The 9 crystals of the Cu3Au type in the table were treated with r2SCAN+rVV10 in VASP, and their maximum atomic spin moment and density of states near the Fermi level are given as calculated. The crystal structures had been relaxed beforehand with PBE. The mean atomic mass is independent of the calculations, being determined by the formula.

```
crystal  max. spin moment of an atom (μB)  DOS within 0.2 eV of the Fermi level (states/eV per atom)  mean atomic mass (u)
CoPd3                                 2.3                                                       1.55                 94.55
FeCo3                                 2.9                                                       0.59                 58.16
Fe3Pt                                 3.1                                                       0.96                 90.65
FeNi3                                 3.2                                                       0.60                 57.98
FeAg3                                 3.2                                                       1.17                 94.86
Mn3Pt                                 3.3                                                       0.97                 89.97
FePd3                                 3.5                                                       0.62                 93.78
MnNi3                                 3.6                                                       0.48                 57.75
MnPt3                                 4.1                                                       0.72                160.04
```

Crystals with a higher mean atomic mass tend to have a higher density of states near the Fermi level as well. FePd3 is an exception: its mean atomic mass is higher than that of Mn3Pt (93.78 u against 89.97 u), yet its density of states near the Fermi level is lower (0.62 states/eV per atom against 0.97 states/eV per atom). With a mean atomic mass of 94.55 u, CoPd3 nearly matches FePd3 at 93.78 u, yet the density of states near the Fermi level differs markedly, 1.55 states/eV per atom against 0.62 states/eV per atom.